This table gives calculated band gaps of 13 crystals that contain zirconium. The calculations were done with HSE06@PBE in GPAW 26.7.0. Before these calculations, the structures were relaxed with r2SCAN. The mean atomic mass needs no calculation, since it follows from each formula.

| crystal | structure | mean atomic mass (u) | band gap (eV) |
|---|---|---|---|
| NaZr2AlO6 | Pmm2 | 32.84 | 3.990 |
| BaSr2Zr3O9 | P4/mmm | 48.68 | 5.117 |
| ZrAl2PbO6 | I-42m | 44.84 | 3.304 |
| ZrGeO3 | P4mm | 42.37 | 2.388 |
| Zr3Si4SnS2O14 | Pm | 33.03 | 3.129 |
| Zr3HfS8 | P-43m | 59.05 | 2.100 |
| ZrSiN2O | Cc | 32.66 | 4.897 |
| Ba4ZrHf3S12 | P-1 | 78.04 | 2.145 |
| ZrSi2O6 | C222 | 27.04 | 6.783 |
| MgZrO3 | R3c | 32.71 | 6.803 |
| Ca2ZrHfO6 | P4/mmm | 44.59 | 5.343 |
| MgZrO3 | Cm | 32.71 | 4.941 |
| ZrHfS4 | Cmmm | 66.33 | 1.320 |

A higher mean atomic mass tends to come with a smaller band gap. BaSr2Zr3O9 and Zr3Si4SnS2O14 go against this. BaSr2Zr3O9 has the higher mean atomic mass (48.68 u against 33.03 u), yet its band gap, 5.117 eV, is larger than that of Zr3Si4SnS2O14, 3.129 eV.

Crystals that contain oxygen, 10 in number, average 4.670 eV in band gap, compared with 1.855 eV for the rest. No crystal in the table exceeds the band gap of MgZrO3 (R3c), 6.803 eV, and none falls below that of ZrHfS4, 1.320 eV. Zr3Si4SnS2O14 and MgZrO3 (R3c) nearly match in mean atomic mass (33.03 u and 32.71 u), whereas their band gaps stand clearly apart at 3.129 eV and 6.803 eV.